We ran rVV10 calculations in the unnamed plane-wave code on 11 crystals of space group P3m1 and collected their lattice parameter a and degree of spin polarisation near the Fermi level in the table below.

| crystal | a (Å) | degree of spin polarisation (%) |
|---|---|---|
| V2TeSe2S | 3.4650 | 47.76 |
| Ti2CrSe2S4 | 3.4698 | 59.22 |
| HfCuGe2O5 | 3.2205 | 16.93 |
| Ti2MnSe2S4 | 3.4672 | 23.48 |
| Ti2VSe2S4 | 3.4416 | 46.15 |
| Re2TeSe2S | 3.3817 | 16.65 |
| TiSi3SnC3 | 3.1221 | 39.76 |
| Mg2FeBr5Cl | 3.7973 | 100.00 |
| Re2TeS3 | 3.3129 | 9.74 |
| FeNi2Br5Cl | 3.6839 | 100.00 |
| Cd2FeBr5Cl | 3.9226 | 100.00 |

Where the degree of spin polarisation near the Fermi level is higher, the lattice parameter a is usually larger too. An exception to watch for is TiSi3SnC3. Its degree of spin polarisation near the Fermi level of 39.76 % is above the 16.65 % of Re2TeSe2S, and still its lattice parameter a (3.1221 Å) is smaller than that of Re2TeSe2S (3.3817 Å). The 3 crystals that contain iron have a mean degree of spin polarisation near the Fermi level of 100.00 %. The others average 32.46 %.